**Results for crystals of three elements: degree of spin polarisation near the Fermi level and net spin moment per atom**

For 8 crystals of three elements, the table gives the degree of spin polarisation near the Fermi level and net spin moment per atom. The values come from calculations with rSCAN, carried out in VASP. The structures used here come from an earlier relaxation with LDA. The column of mean atomic masses is taken from the formulas rather than computed.

```
crystal   structure  degree of spin polarisation (%)  mean atomic mass (u)  net moment per atom (μB)
TiTaO4        P-4m2                             80.6                    49                     0.161
FeHO2        Pmn2_1                            100.0                    22                     0.250
CoNi2Cu        Cmmm                             62.7                    60                     0.739
MnGa2Co     Heusler                             11.3                    63                     1.039
MnCrGa2     Heusler                             57.8                    62                     1.157
Fe2Co2Ni       I4mm                             64.0                    58                     1.816
Fe2Co2Pd       I4mm                             51.0                    67                     1.922
Fe2Co2Pt       I4mm                             45.6                    85                     1.929
```

The degree of spin polarisation near the Fermi level and the mean atomic mass broadly run in opposite directions. Compare Fe2Co2Pd with MnGa2Co. The degree of spin polarisation near the Fermi level is 51.0 % for Fe2Co2Pd and 11.3 % for MnGa2Co. The mean atomic mass, however, is 67 u for Fe2Co2Pd and 63 u for MnGa2Co, so it is higher for Fe2Co2Pd. The degree of spin polarisation near the Fermi level ranges from 11.3 % for MnGa2Co to 100.0 % for FeHO2.